For 16 films that contain titanium, the surface energy, density of states near the Fermi level, work function and mean nearest-neighbour distance were computed with LDA, using Quantum ESPRESSO. The results are given in the table.

| crystal | crystal structure | film | surface energy (J/m²) | DOS within 0.2 eV of the Fermi level (states/eV per atom) | work function (eV) | mean nearest-neighbour distance (Å) |
|---|---|---|---|---|---|---|
| TiVCo2Si2(010) | P2_1/m | 7.2 Å | 3.2 | 1.1 | 4.810 | 2.2735 |
| TiMnCo2(110) | Heusler | 8.0 Å | 2.6 | 0.7 | 4.763 | 2.3808 |
| TiVSi4(010) | Amm2 | 3.4 Å | 2.4 | 1.2 | 4.757 | 2.4176 |
| TiNiCu(110) | I4mm | 4.3 Å | 2.1 | 0.9 | 4.656 | 2.3305 |
| Hf2Ti7(010) | Amm2 | 20.4 Å | 2.3 | 1.2 | 4.517 | 2.6524 |
| ZrTiSi4(010) | Pmmn | 3.6 Å | 1.9 | 0.4 | 4.397 | 2.4472 |
| TiClF(11-20) | P6_3/mmc | 6.1 Å | -0.2 | 0.9 | 4.171 | 2.1113 |
| TiNi(001) | Cmcm | 9.2 Å | 2.1 | 0.8 | 4.144 | 2.4644 |
| Ti2CN(11-20) | R-3m | 8.9 Å | 3.8 | 0.4 | 3.970 | 2.0341 |
| TiSi2(001) | Fddd | 8.5 Å | 2.3 | 0.7 | 3.962 | 2.4870 |
| Ti3NbN4(11-20) | R-3m | 4.5 Å | 3.2 | 0.6 | 3.774 | 2.0357 |
| HfTiN2(010) | C2/m | 6.1 Å | 3.3 | 0.5 | 3.646 | 2.0372 |
| Ti2N(001) | I4_1/amd | 4.4 Å | 2.1 | 0.6 | 3.566 | 2.0589 |
| Ti3O5(001) | Cmcm | 9.7 Å | 1.3 | 0.5 | 3.498 | 1.8734 |
| Ti2O3(0001) | R-3c | 9.2 Å | 2.1 | 1.0 | 3.445 | 1.9115 |
| ZrTiN(100) | Pmn2_1 | 6.3 Å | 2.7 | 1.0 | 3.342 | 2.0147 |

Crystals with a larger mean nearest-neighbour distance mostly have a larger work function as well, though this is a tendency and not a strict rule. Compare TiSi2(001) with TiVCo2Si2(010). Although TiSi2(001) has the larger mean nearest-neighbour distance (2.4870 Å versus 2.2735 Å), its work function of 3.962 eV is smaller than the 4.810 eV of TiVCo2Si2(010). Hf2Ti7(010) has the largest mean nearest-neighbour distance in the table (2.6524 Å), and Ti3O5(001) the smallest (1.8734 Å).